A table of computed mean nearest-neighbour distance and density for crystals that contain tellurium

We calculated the mean nearest-neighbour distance and density of 16 crystals that contain tellurium with MACE-MPA-0+D3(BJ). The runs were done in MACE 0.3.16. The table below collects the results. Unlike the other columns, the mean atomic mass comes from the formula.

```
crystal         structure  mean atomic mass (u)  mean nearest-neighbour distance (Å)  density (g/cm³)
Bi2Te2Se             R-3m                150.43                                3.058             7.79
Bi2Te2Se              R3m                150.43                                3.023             7.78
HgPbTe2               R3m                165.75                                2.899             7.60
In3Sb3Te8Se            Cm                120.63                                2.929             6.63
Sb2Te2Se              R3m                115.54                                2.951             6.50
InSb3Te3Se3            Cm                109.98                                2.861             6.40
GeTeO4               Cmmm                 44.04                                1.963             6.07
ZnCdTe2               R3m                108.25                                2.702             5.66
Cd3TeSe2             P3m1                103.80                                2.688             5.57
Zn2TeSe             P-4m2                 84.33                                2.523             5.46
AlGaIn2Te4           P3m1                104.59                                2.695             5.33
Zn2TeS               P3m1                 72.60                                2.407             5.09
Mg2Cd6TeSe4S3          Cm                 78.92                                2.569             4.77
TeF4           P2_12_12_1                 40.72                                1.957             4.20
Mg4TeSe3               Cm                 57.72                                2.589             3.46
ZnTeO4              F-43m                 42.83                                1.858             2.56
```

A higher mean atomic mass usually goes with a larger mean nearest-neighbour distance in this set. HgPbTe2 and Sb2Te2Se form an exception. HgPbTe2 leads in mean atomic mass, with 165.75 u against 115.54 u. Its mean nearest-neighbour distance is smaller nonetheless, with 2.899 Å against 2.951 Å. Among these crystals, the mean nearest-neighbour distance is largest for Bi2Te2Se (R-3m) (3.058 Å). It is smallest for ZnTeO4 (1.858 Å).

Calculations of this kind do not establish that each crystal can be made. Some of these crystals exist only on paper.